The table lists the volume per atom, density and formation energy of 10 crystals that contain zirconium, calculated at the PBE level with Quantum ESPRESSO. The mean atomic mass listed in the table is derived from the composition rather than from the calculations.

```
crystal     structure  volume per atom (Å³)  density (g/cm³)  mean atomic mass (u)  formation energy (eV/atom)
Zr3Si3N8           Pm                13.633            4.089                  33.6                       -1.10
ZrTi5N6          C2/m                10.044            5.712                  34.6                       -1.71
NaLiZr4O8       F-43m                13.807            4.491                  37.3                       -2.90
ZrTiGe2S8        Immm                20.884            3.583                  45.1                       -0.65
ZrHfGe2O8         I-4                10.688            7.030                  45.2                       -2.55
ZrTiSi2         P-6m2                17.965            4.512                  48.8                       -0.67
Ba2Zr2N3F3      P-4m2                16.165            5.713                  55.6                       -2.26
ZrHfO4             Pc                11.847            7.796                  55.6                       -3.45
ZrTaC2           P2/m                12.018           10.231                  74.0                       -0.83
CaZrBi2          R-3m                30.161            7.560                 137.3                       -0.56
```

Of all entries, CaZrBi2 shows the highest formation energy, -0.56 eV/atom, whereas the formation energy of ZrHfO4, -3.45 eV/atom, is the lowest. The volume per atom generally follows the formation energy, being larger in crystals whose formation energy is higher.

A counterexample is given by ZrTi5N6 and NaLiZr4O8. With a formation energy of -1.71 eV/atom, ZrTi5N6 exceeds NaLiZr4O8 (-2.90 eV/atom) in this respect, but its volume per atom, 10.044 Å³, is smaller than the 13.807 Å³ found for NaLiZr4O8. Similarly, ZrTaC2 and Ba2Zr2N3F3 depart from the trend: although the formation energy of ZrTaC2 is higher (-0.83 eV/atom compared with -2.26 eV/atom), its volume per atom is smaller (12.018 Å³ versus 16.165 Å³). For the 3 entries that contain oxygen, the mean formation energy amounts to -2.97 eV/atom, as against -1.11 eV/atom for the rest.

The densities given here may be slightly too low, since PBE usually yields volumes a little larger than measured. These results do not show that every crystal considered can be synthesised. Several of the structures are hypothetical.